Using the unnamed code with r2SCAN, we computed the c-axis Drude plasma energy, density of states near the Fermi level, formation energy and basal-plane product of resistivity and mean free path of 13 crystals that contain titanium. The table gives the values.

| crystal | c-axis Drude plasma energy (eV) | DOS within 0.2 eV of the Fermi level (states/eV per atom) | formation energy (eV/atom) | basal-plane product of resistivity and mean free path (×10⁻¹⁶ Ω m²) |
|---|---|---|---|---|
| Ti2In (P6_3/mmc) | 4.41 | 1.2 | -0.19 | 17.75 |
| Ti3Ni2Mo (P4/mmm) | 3.83 | 1.1 | -0.28 | 7.35 |
| TiTaAlRu (P4mm) | 2.80 | 1.1 | -0.36 | 6.96 |
| TiAl4Cu (I4/mmm) | 5.25 | 0.8 | -0.02 | 12.98 |
| TiMoC (R3m) | 3.43 | 0.7 | -0.48 | 15.83 |
| TiTaAlW (P4mm) | 2.81 | 0.5 | -0.25 | 16.84 |
| TiVGe (I4/mmm) | 3.49 | 0.5 | -0.64 | 13.36 |
| TiWC (I-4m2) | 3.05 | 0.5 | -0.43 | 17.46 |
| TiAl5 (R32) | 4.26 | 0.4 | -0.22 | 12.53 |
| TiNb2CN2 (I4/mmm) | 2.39 | 0.3 | -1.21 | 5.38 |
| TiTa2C3 (I4/mmm) | 6.66 | 0.3 | -0.90 | 8.78 |
| Ti2TaC3 (P-3m1) | 5.56 | 0.2 | -0.99 | 12.39 |
| ZrTi2C3 (P-3m1) | 3.77 | 0.1 | -0.99 | 26.30 |

As a tendency, a higher density of states near the Fermi level went with a higher formation energy in this table. An exception to this was found in TiMoC compared with TiAl5: 0.7 states/eV per atom against 0.4 states/eV per atom for the density of states near the Fermi level, which is higher for TiMoC, but -0.48 eV/atom against -0.22 eV/atom for the formation energy, which is lower for TiMoC. The formation energy ranged from -1.21 eV/atom for TiNb2CN2 to -0.02 eV/atom for TiAl4Cu.